Below are substitution energy, distance to the site's neighbours and change in volume per atom of 13 zirconium-doped crystals. All values were calculated with PET-OMat-S using UPET 0.3.1.

| crystal | crystal structure | defect | substitution energy (eV) | mean distance to neighbours (Å) | change in volume (%) |
|---|---|---|---|---|---|
| KBi2 | I4_1/amd | Zr-doped, +3.6% biaxial strain in the (001) plane, cell of 24 atoms | 2.513 | 3.95 | -1.8 |
| ThB6 | Pm-3m | Zr-doped, cell of 28 atoms | 2.299 | 3.07 | -0.1 |
| ThCr2Si2 | I4/mmm | Zr-doped, cell of 25 atoms | 0.452 | 3.17 | -2.7 |
| CaPt5 | P6/mmm | Zr-doped, cell of 36 atoms | 0.357 | 3.37 | -0.4 |
| Ag | fcc | Zr-doped, cell of 27 atoms | 0.267 | 2.95 | 0.8 |
| Ti | P6/mmm | Zr-doped, cell of 36 atoms | 0.242 | 3.02 | 1.1 |
| Hf7TiC4N4 | Pmm2 | Zr-doped, cell of 32 atoms | 0.131 | 2.30 | 0.2 |
| Ta3Au | Pm-3n | Zr-doped, cell of 32 atoms | -0.226 | 3.07 | 0.6 |
| YN | rock salt | Zr-doped, cell of 54 atoms | -0.528 | 2.33 | -0.8 |
| ScCu2N2Cl | P-6m2 | Zr-doped, cell of 24 atoms | -0.581 | 2.26 | 0.8 |
| TiO2 | P4_2/mnm | Zr-doped, cell of 24 atoms | -0.995 | 2.09 | 3.6 |
| Ta2NbN3 | P-62c | Zr-doped, cell of 36 atoms | -1.039 | 2.24 | 0.8 |
| TiSnS4 | Imma | Zr-doped, cell of 36 atoms | -3.593 | 2.57 | -0.1 |

Of all entries, Zr-doped KBi2 reaches the largest distance to the site's neighbours (3.95 Å), while Zr-doped TiO2 has the smallest (2.09 Å). Where the distance to the site's neighbours is larger, the substitution energy is usually higher too. Zr-doped TiSnS4 and Zr-doped ScCu2N2Cl go against this: Zr-doped TiSnS4 has the larger distance to the site's neighbours (2.57 Å against 2.26 Å), yet its substitution energy is lower, -3.593 eV against -0.581 eV. For the remaining entries the mean distance to the site's neighbours is 3.03 Å, against 2.28 Å for the 4 that contain nitrogen. All defects are taken as neutral, and the energies refer to atoms exchanged with the pure elements.